For 18 point defects in crystals that contain hafnium, VASP 6.6.1 calculations at the PBE+D3(BJ) level give the distance to the site's neighbours and change in volume per atom shown below.

| crystal | crystal structure | defect | mean distance to neighbours (Å) | change in volume (%) |
|---|---|---|---|---|
| ZrHf2Se6 | P-3m1 | Bi-doped, cell of 36 atoms | 2.831 | 1.115 |
| HfPtSe2S2 | Pm | Br-doped, cell of 24 atoms | 2.840 | 1.082 |
| Hf2TeSe2S | P3m1 | Br-doped, +1.2% biaxial strain in the (0001) plane, cell of 24 atoms | 2.806 | 0.950 |
| ZrHf3Se2S6 | Cm | Br-doped, cell of 24 atoms | 2.767 | 0.370 |
| ZrHfTiSe6 | P3m1 | 16.7% Br | 2.749 | 0.054 |
| ZrHfTeSeS2 | Pm | Cl-doped, cell of 24 atoms | 2.677 | −0.017 |
| ZrHfS4 | P-3m1 | Cl-doped, cell of 36 atoms | 2.678 | −0.106 |
| HfTeSe | P3m1 | Cl-doped, cell of 27 atoms | 2.676 | −0.337 |
| HfS3 | P2_1/m | Ta-doped, +1.5% biaxial strain in the (001) plane, cell of 32 atoms | 2.567 | −0.339 |
| ZrHf3Te3Se5 | Pm | Cl-doped, cell of 24 atoms | 2.688 | −0.468 |
| HfTi4Se7S3 | P3m1 | 16.7% P | 2.464 | −0.553 |
| Zr2HfSe6 | P-3m1 | Sc-doped, cell of 36 atoms | 2.678 | −1.151 |
| ZrHfTe2S2 | Pm | 25% As | 2.630 | −1.170 |
| ZrHfTi2Se8 | P2/m | As-doped, cell of 24 atoms | 2.673 | −1.353 |
| HfSe2 | CdI2 type | 5.56% P | 2.531 | −1.836 |
| HfTiTe2Se2 | P3m1 | 25% As | 2.662 | −2.907 |
| HfSn3SeS7 | Pm | Al-doped, cell of 24 atoms | 2.482 | −3.159 |
| HfSnSe3S | P3m1 | N-doped, cell of 24 atoms | 2.184 | −3.267 |

The change in volume per atom is largest for Bi-doped ZrHf2Se6, at 1.115 %, and smallest for N-doped HfSnSe3S, at −3.267 %. Crystals with a larger distance to the site's neighbours mostly have a larger change in volume per atom as well. Compare HfTiTe2Se2 with 25% As with HfTi4Se7S3 with 16.7% P. With 2.662 Å, HfTiTe2Se2 with 25% As has the larger distance to the site's neighbours (against 2.464 Å), yet its change in volume per atom of −2.907 % is smaller than the −0.553 % of HfTi4Se7S3 with 16.7% P. With almost equal distances to the site's neighbours, 2.688 Å and 2.662 Å, Cl-doped ZrHf3Te3Se5 and HfTiTe2Se2 with 25% As still differ clearly in change in volume per atom: −0.468 % against −2.907 %.